**Results for crystals that contain silicon: band gaps**

This table holds calculated band gaps for 8 crystals that contain silicon. The method was TASK, run in GPAW. The crystal structures were relaxed beforehand with HSE06. Unlike the other columns, the mean atomic mass is fixed by the formula. It was not calculated.

<table>
<tr><th>crystal</th><th>band gap (eV)</th><th>mean atomic mass (u)</th></tr>
<tr><td>Si3Ge3N8 (R3)</td><td>4.5</td><td>29.59</td></tr>
<tr><td>SiGeSn2O8 (I-4m2)</td><td>3.5</td><td>38.84</td></tr>
<tr><td>Si3Ge4SnC8 (Fmm2)</td><td>2.2</td><td>36.85</td></tr>
<tr><td>SiGe2SnC4 (I2_12_12_1)</td><td>2.1</td><td>42.51</td></tr>
<tr><td>SiC (zinc blende)</td><td>2.0</td><td>20.05</td></tr>
<tr><td>MnCu2SiS4 (Pmn2_1)</td><td>1.9</td><td>42.29</td></tr>
<tr><td>MgGa2SiAs4 (I-4)</td><td>1.6</td><td>61.44</td></tr>
<tr><td>MgGa2SiAs4 (Aem2)</td><td>1.2</td><td>61.44</td></tr>
</table>

Si3Ge3N8 has the largest band gap in the table, at 4.5 eV. MgGa2SiAs4 (Aem2) has the smallest, at 1.2 eV. Where the mean atomic mass is higher, the band gap is mostly smaller. SiGeSn2O8 and SiC break the tendency. With 38.84 u, the mean atomic mass of SiGeSn2O8 is higher than the 20.05 u of SiC. Its band gap, 3.5 eV, is larger than the 2.0 eV of SiC. Averaged over the 4 crystals that contain germanium, the band gap is 3.1 eV. Averaged over the others, it is 1.7 eV.